### Minimum direct gap and electron affinity of films with (10-10) faces

For 6 films with (10-10) faces, the minimum direct gap and electron affinity were calculated with PBE. The calculations were run in VASP, and the results are collected in the table below. Before these calculations, all structures were relaxed with PBEsol.

```json
[
  {"crystal": "ScNbC2(10-10)", "crystal structure": "R-3m", "film": "3.7 Å", "minimum direct gap (eV)": 0.172, "electron affinity (eV)": 3.363},
  {"crystal": "ZrSiC2(10-10)", "crystal structure": "P6_3mc", "film": "14.3 Å", "minimum direct gap (eV)": 0.340, "electron affinity (eV)": 2.993},
  {"crystal": "GaIn3N4(10-10)", "crystal structure": "–", "film": "12 Å, Ga at the surface", "minimum direct gap (eV)": 0.361, "electron affinity (eV)": 5.024},
  {"crystal": "Ge(10-10)", "crystal structure": "P6_3/mmc", "film": "10.4 Å, H-capped", "minimum direct gap (eV)": 0.710, "electron affinity (eV)": 3.580},
  {"crystal": "CuCl(10-10)", "crystal structure": "wurtzite", "film": "12.9 Å", "minimum direct gap (eV)": 1.179, "electron affinity (eV)": 4.134},
  {"crystal": "SiC(10-10)", "crystal structure": "P6_3mc", "film": "10.7 Å, H-capped", "minimum direct gap (eV)": 2.569, "electron affinity (eV)": 2.434}
]
```

The minimum direct gap and the electron affinity appear to vary independently of each other within this set. Averaged over the 3 crystals that contain carbon, the electron affinity is 2.930 eV. The remaining crystals average 4.246 eV. The electron affinity ranges from 2.434 eV for SiC(10-10) to 5.024 eV for GaIn3N4(10-10).